Calculated effective electron mass and minimum direct gap of crystals that contain oxygen

This exercise uses 6 crystals that contain oxygen. Their effective electron mass and minimum direct gap come from calculations with LDA+U in GPAW. The crystal structures were relaxed beforehand with PBEsol. The mean atomic mass does not come from the calculations. It is found from the formula alone.

| crystal | structure | electron mass (mₑ) | minimum direct gap (eV) | mean atomic mass (u) |
|---|---|---|---|---|
| TaSbO5 | I4mm | 0.945 | 1.9 | 54.67 |
| K2Li8NbSbO10 | P1 | 0.836 | 3.6 | 23.11 |
| Ba2AuClO2 | R-3m | 0.660 | 2.2 | 89.85 |
| TaSbO5 | Amm2 | 0.449 | 1.5 | 54.67 |
| MnGa2O4 | spinel | 0.268 | 1.8 | 36.91 |
| HfGeO4 | P-4m2 | 0.249 | 1.1 | 52.52 |

As a rule, the minimum direct gap is larger in the crystals whose effective electron mass is larger. The rule is not strict. Not every pair follows the trend. Take TaSbO5 (I4mm) and K2Li8NbSbO10, with an effective electron mass of 0.945 mₑ and 0.836 mₑ. The minimum direct gap values are 1.9 eV and 3.6 eV. So the minimum direct gap of TaSbO5 (I4mm) is smaller, against the trend. Of all the crystals, K2Li8NbSbO10 has the largest minimum direct gap. It is 3.6 eV. At the other end stands HfGeO4, with 1.1 eV.